Calculated density, mean nearest-neighbour distance and band gap of crystals of space group P2_12_12_1

For 8 crystals of space group P2_12_12_1 we calculated the density, mean nearest-neighbour distance and band gap with PBEsol in VASP. The values are set out in the following table.

```
crystal	density (g/cm³)	mean nearest-neighbour distance (Å)	band gap (eV)
BaGeO3	5.129	1.923	3.7
Na2GeO2	3.384	2.035	2.6
Na2SnO2	3.997	2.155	2.3
Na2PbO2	5.684	2.222	2.2
LaAgSe2	6.364	2.729	1.6
Ba3B2As4	4.420	2.309	1.3
Ag2Se	8.563	2.618	0.0
Ag2S	7.897	2.536	0.0
```

There is a general tendency for the density to be higher where the mean nearest-neighbour distance is larger. This does not hold for every pair. Na2SnO2 has the larger mean nearest-neighbour distance (2.155 Å against 1.923 Å for BaGeO3), yet its density is lower: 3.997 g/cm³ against 5.129 g/cm³. The highest density belongs to Ag2Se (8.563 g/cm³) and the lowest to Na2GeO2 (3.384 g/cm³).

Measured band gaps are usually larger than those obtained with PBEsol.